## Films that contain nitrogen: minimum direct gap, ionisation energy and mean nearest-neighbour distance

The table lists minimum direct gap, ionisation energy and mean nearest-neighbour distance for 8 films that contain nitrogen. All values were calculated with r2SCAN+D3(BJ)-ATM in the unnamed code.

| crystal | crystal structure | film | minimum direct gap (eV) | ionisation energy (eV) | mean nearest-neighbour distance (Å) |
|---|---|---|---|---|---|
| SiGeN2O(001) | P2_1 | 19.2 Å | 3.5 | 6.705 | 1.6904 |
| MgGeN2(100) | Pna2_1 | 5.5 Å | 1.9 | 5.081 | 1.8192 |
| AlGa4InN6(010) | Cm | 14.7 Å | 2.1 | 6.210 | 1.9095 |
| InN(10-10) | wurtzite | 6.1 Å | 0.8 | 5.250 | 2.0685 |
| Sc4InN5(110) | I4/mmm | 4.5 Å | 1.5 | 3.808 | 2.1469 |
| YSc2N3(001) | Cmcm | 9.3 Å | 0.6 | 3.407 | 2.1979 |
| YScInN3(010) | Imm2 | 7.1 Å | 1.8 | 3.927 | 2.2849 |
| Ca2NCl(11-20) | R-3m | 7.2 Å | 1.6 | 2.923 | 2.4015 |

The mean nearest-neighbour distance ranges from 1.6904 Å for SiGeN2O(001) to 2.4015 Å for Ca2NCl(11-20). Where the mean nearest-neighbour distance is larger, the ionisation energy is usually lower. The trend is not followed by AlGa4InN6(010) and MgGeN2(100). The mean nearest-neighbour distance of AlGa4InN6(010) is larger (1.9095 Å, against 1.8192 Å for MgGeN2(100)), while the ionisation energy of AlGa4InN6(010), at 6.210 eV, is higher than the 5.081 eV of MgGeN2(100).